The table lists the minimum direct gap and effective electron mass of 9 crystals of space group P3m1, as calculated at the WC level with Quantum ESPRESSO. The geometries used were obtained from a preceding relaxation with PBE.

```
crystal    minimum direct gap (eV)  electron mass (mₑ)
B2PN                          0.86                0.41
AlGaBN3                       3.10                0.36
LaScO3                        3.63                1.01
AlInBN3                       0.80                0.24
CdPbTe2                       0.64                0.17
Y2Al3BN6                      1.68                0.24
AlGa2AsP2                     1.07                0.09
AlIn2AsP2                     0.40                0.04
MgZnO2                        1.44                0.24
```

Of all entries, LaScO3 has the largest effective electron mass and AlIn2AsP2 the smallest, with 1.01 mₑ and 0.04 mₑ respectively. Crystals with a larger minimum direct gap tend to have a larger effective electron mass as well. Y2Al3BN6 goes against this: its minimum direct gap is larger than that of B2PN (1.68 eV against 0.86 eV), yet its effective electron mass is smaller (0.24 mₑ against 0.41 mₑ). For AlGa2AsP2 relative to AlInBN3, too, the tendency is not observed. With 1.07 eV against 0.80 eV, the minimum direct gap of AlGa2AsP2 is larger, whereas its effective electron mass of 0.09 mₑ is smaller than the value of 0.24 mₑ found for AlInBN3.